This exercise uses 9 crystals of three elements. Their band gap on the k-point mesh and net spin moment per atom come from calculations with r2SCAN in VASP. Structure relaxation was done earlier, with PBE+U. A gap below 0.1 eV counts as zero. The mean atomic mass was worked out from the formula. It is not a result of the calculations.

```
crystal,gap on the k-point mesh (eV),net moment per atom (μB),mean atomic mass (u)
CaMnF4 (I4/mcm),3.73,0.00,29
V2PdO6 (R3),1.13,0.07,34
BaFe7O9 (Pmm2),0.00,0.23,40
Sr3Mn2O7 (I4/mmm),0.84,0.00,40
FeCu5O4 (Aea2),0.60,0.00,44
FeCu2F5 (C2/c),0.00,0.62,35
Zn4CoO5 (P3m1),0.00,0.30,40
KMn3F7 (Imma),2.25,0.00,31
MgFe6O8 (Fm-3m),0.00,1.47,32
```

The mean net spin moment per atom is 0.58 μB for the 4 crystals that contain iron. For the others it is 0.07 μB. The band gap on the k-point mesh and the net spin moment per atom mostly move in opposite ways. A crystal with a larger band gap on the k-point mesh usually has a smaller net spin moment per atom. Not every pair follows the trend. Take V2PdO6 and FeCu5O4, with a band gap on the k-point mesh of 1.13 eV and 0.60 eV. The net spin moment per atom values are 0.07 μB and 0.00 μB. So the net spin moment per atom of V2PdO6 is larger, against the trend.